Elastic constant C44 and minimum direct gap across crystals of three elements

Using VASP with LAK, the elastic constant C44 and minimum direct gap were calculated for 11 crystals of three elements, and the results are collected below. Unlike the other columns, the mean atomic mass is determined by the formula alone.

```
crystal                    C44 (GPa)  mean atomic mass (u)  minimum direct gap (eV)
Ba4TeSe3 (Pm-3m)               15.47                   114                     2.38
PbZrO3 (cubic perovskite)      70.96                    69                     3.02
KHgCl3 (cubic perovskite)       6.50                    69                     1.62
HfSiC2 (P-4m2)                 43.96                    58                     0.26
ZrSnO3 (cubic perovskite)      62.89                    52                     2.31
SrSnO3 (cubic perovskite)      95.88                    51                     3.26
YGaN2 (P-4m2)                  36.21                    47                     2.30
ScInO3 (P3m1)                  44.82                    42                     2.80
CaSnO3 (cubic perovskite)      80.81                    41                     3.88
MgSnO3 (cubic perovskite)      62.15                    38                     2.86
RbAlO2 (Fd-3m)                 83.45                    36                     4.28
```

In terms of elastic constant C44, SrSnO3 (95.88 GPa) and KHgCl3 (6.50 GPa) mark the two ends of the range. Crystals with a larger minimum direct gap tend to have a higher elastic constant C44 as well. The tendency does not hold for Ba4TeSe3 compared with HfSiC2. Although the minimum direct gap of Ba4TeSe3 is larger, 2.38 eV as opposed to 0.26 eV, its elastic constant C44 of 15.47 GPa is lower than the 43.96 GPa of HfSiC2. Averaged over the 7 crystals that contain oxygen, the elastic constant C44 is 71.57 GPa. For the remaining crystals the mean is 25.54 GPa.